We calculated the Poisson's ratio, bulk modulus, elastic constant C33 and elastic constant C13 of 6 crystals of space group P4/nmm that contain tellurium with PBEsol, running the calculations in the unnamed code. The table gathers the results.

<table>
<tr><th>crystal</th><th>Poisson's ratio</th><th>bulk modulus (GPa)</th><th>C33 (GPa)</th><th>C13 (GPa)</th></tr>
<tr><td>ThTeO</td><td>0.2442</td><td>101.19</td><td>116</td><td>71.64</td></tr>
<tr><td>La2SbTe3</td><td>0.2709</td><td>60.71</td><td>96</td><td>33.86</td></tr>
<tr><td>ThInTe</td><td>0.2941</td><td>74.88</td><td>91</td><td>51.26</td></tr>
<tr><td>ThSbTe</td><td>0.3065</td><td>78.28</td><td>124</td><td>51.22</td></tr>
<tr><td>ThBiTe</td><td>0.3196</td><td>74.17</td><td>124</td><td>43.57</td></tr>
<tr><td>BaCuTe2</td><td>0.3227</td><td>40.85</td><td>68</td><td>20.34</td></tr>
</table>

As a rough rule, crystals with a higher bulk modulus also tend to have a higher elastic constant C13. Not every pair follows this rule. ThSbTe has a higher bulk modulus than ThInTe (78.28 GPa against 74.88 GPa), yet its elastic constant C13 is lower: 51.22 GPa against 51.26 GPa. Start by finding the ends of the range. ThTeO has the highest bulk modulus in the table, 101.19 GPa, and BaCuTe2 has the lowest bulk modulus, 40.85 GPa.